Calculated minimum direct gap, volume per atom and density for crystals of space group Cm

The minimum direct gap, volume per atom and density tabulated here were calculated for 15 crystals of space group Cm. The calculations used PBE and were run in the unnamed code.

| crystal | minimum direct gap (eV) | volume per atom (Å³) | density (g/cm³) |
|---|---|---|---|
| LaScTa2Se8 | 0.66 | 28.50 | 5.718 |
| Al3InSb2P2 | 0.93 | 26.54 | 3.921 |
| GaIn2P3 | 0.66 | 24.49 | 4.433 |
| LaYTa2S8 | 0.64 | 23.91 | 4.898 |
| Si7Ge4Sn | 0.29 | 22.58 | 3.713 |
| Ba4Cu2S3O3 | 0.35 | 22.29 | 5.095 |
| Al2Ga2AsP3 | 1.42 | 21.52 | 3.484 |
| La2TaPO8 | 3.30 | 12.69 | 6.736 |
| HfGe2SnO8 | 2.50 | 12.54 | 6.295 |
| Y2Al3BN6 | 2.31 | 12.44 | 3.933 |
| Sc2SiGeO7 | 4.52 | 12.29 | 3.718 |
| Ga2SiGeO7 | 2.51 | 11.47 | 4.633 |
| Al5GaN6 | 3.56 | 10.83 | 3.688 |
| Zn2Al3GaO8 | 2.22 | 10.28 | 4.724 |
| Al3Ga2BN6 | 3.25 | 10.20 | 4.279 |

The volume per atom ranges from 10.20 Å³ for Al3Ga2BN6 up to 28.50 Å³ for LaScTa2Se8. There is a general tendency for the minimum direct gap to be smaller where the volume per atom is larger, although the pattern is not strict. One departure from the trend involves La2TaPO8 and Zn2Al3GaO8. The volume per atom is 12.69 Å³ for La2TaPO8 and 10.28 Å³ for Zn2Al3GaO8, whereas the minimum direct gap is 3.30 eV and 2.22 eV respectively, so the minimum direct gap of La2TaPO8 is larger despite its larger volume per atom. Likewise, Al3InSb2P2 has a larger volume per atom than Ba4Cu2S3O3 (26.54 Å³ and 22.29 Å³ respectively), whereas its minimum direct gap, at 0.93 eV, is larger than that of Ba4Cu2S3O3, at 0.35 eV. A near match in volume per atom, 12.44 Å³ for Y2Al3BN6 and 12.29 Å³ for Sc2SiGeO7, does not carry over to the minimum direct gap, which is 2.31 eV and 4.52 eV respectively.

With PBE, calculated volumes are generally slightly too large, and densities correspondingly slightly too low.